Calculated maximum zone-centre phonon frequency without LO shift, density of states near the Fermi level and density for crystals that contain tin

Unnamed-code calculations at the PBEsol level gave the maximum zone-centre phonon frequency without LO shift, density of states near the Fermi level and density of the 9 crystals that contain tin listed here. Mean atomic masses are taken from the formula and were not calculated.

```json
[
  {"crystal": "InCuSn (R-3m)", "mean atomic mass (u)": 99.0, "max. phonon at Γ, no LO shift (cm⁻¹)": 159.64, "DOS within 0.2 eV of the Fermi level (states/eV per atom)": 0.378, "density (g/cm³)": 7.8},
  {"crystal": "Ag5Sn (R32)", "mean atomic mass (u)": 109.7, "max. phonon at Γ, no LO shift (cm⁻¹)": 166.38, "DOS within 0.2 eV of the Fermi level (states/eV per atom)": 0.267, "density (g/cm³)": 10.4},
  {"crystal": "Ni4AgSn2Sb (I4/mmm)", "mean atomic mass (u)": 87.7, "max. phonon at Γ, no LO shift (cm⁻¹)": 218.53, "DOS within 0.2 eV of the Fermi level (states/eV per atom)": 0.666, "density (g/cm³)": 8.7},
  {"crystal": "Cu3AuSn4 (C2/m)", "mean atomic mass (u)": 107.8, "max. phonon at Γ, no LO shift (cm⁻¹)": 224.54, "DOS within 0.2 eV of the Fermi level (states/eV per atom)": 0.316, "density (g/cm³)": 9.3},
  {"crystal": "CaCoNiSn2 (I-4m2)", "mean atomic mass (u)": 79.0, "max. phonon at Γ, no LO shift (cm⁻¹)": 244.19, "DOS within 0.2 eV of the Fermi level (states/eV per atom)": 0.668, "density (g/cm³)": 6.7},
  {"crystal": "NiSnC (half-Heusler)", "mean atomic mass (u)": 63.1, "max. phonon at Γ, no LO shift (cm⁻¹)": 252.48, "DOS within 0.2 eV of the Fermi level (states/eV per atom)": 0.422, "density (g/cm³)": 7.5},
  {"crystal": "SiSn (R-3m)", "mean atomic mass (u)": 73.4, "max. phonon at Γ, no LO shift (cm⁻¹)": 380.41, "DOS within 0.2 eV of the Fermi level (states/eV per atom)": 0.269, "density (g/cm³)": 4.6},
  {"crystal": "Si7Sn3 (R3m)", "mean atomic mass (u)": 55.3, "max. phonon at Γ, no LO shift (cm⁻¹)": 470.35, "DOS within 0.2 eV of the Fermi level (states/eV per atom)": 0.071, "density (g/cm³)": 3.8},
  {"crystal": "Si3Sn2Pb3 (P3m1)", "mean atomic mass (u)": 117.9, "max. phonon at Γ, no LO shift (cm⁻¹)": 513.30, "DOS within 0.2 eV of the Fermi level (states/eV per atom)": 0.423, "density (g/cm³)": 7.1}
]
```

The density is highest for Ag5Sn (10.4 g/cm³) and lowest for Si7Sn3 (3.8 g/cm³). The density tends to be lower where the maximum zone-centre phonon frequency without LO shift is higher. Compare Cu3AuSn4 and InCuSn: the maximum zone-centre phonon frequency without LO shift is 224.54 cm⁻¹ against 159.64 cm⁻¹, the density 9.3 g/cm³ against 7.8 g/cm³, so Cu3AuSn4 combines a higher maximum zone-centre phonon frequency without LO shift with a density that is higher. Likewise, Si3Sn2Pb3 has a higher maximum zone-centre phonon frequency without LO shift than SiSn (513.30 cm⁻¹ against 380.41 cm⁻¹), while its density is higher: 7.1 g/cm³ against 4.6 g/cm³. Mean density: 5.2 g/cm³ for the 3 crystals that contain silicon, 8.4 g/cm³ for the rest.